This section reports mean nearest-neighbour distance, Fermi velocity and lattice parameter c of 10 crystals of the WC type, computed with PBE in ABINIT.

```
crystal	mean nearest-neighbour distance (Å)	mean Fermi velocity (×10⁵ m/s)	c (Å)
MoP	2.4626	5.99	3.196
AlCo	2.4663	4.54	3.789
SnTe	3.2275	6.48	4.167
LiPt	2.6516	8.67	4.237
CoPd	2.6385	3.19	4.257
AlAg	2.8066	10.02	4.450
TiCu	2.7082	2.69	4.563
AlSb	3.1288	12.03	5.003
GaSb	3.1775	10.95	5.063
InSb	3.3960	10.56	5.555
```

The mean nearest-neighbour distance ranges from 2.4626 Å for MoP to 3.3960 Å for InSb. Crystals with a larger mean nearest-neighbour distance tend to have a larger lattice parameter c as well, though not in every case. A counterexample is SnTe against TiCu: its mean nearest-neighbour distance is larger (3.2275 Å against 2.7082 Å), but its lattice parameter c of 4.167 Å is smaller than the 4.563 Å of TiCu.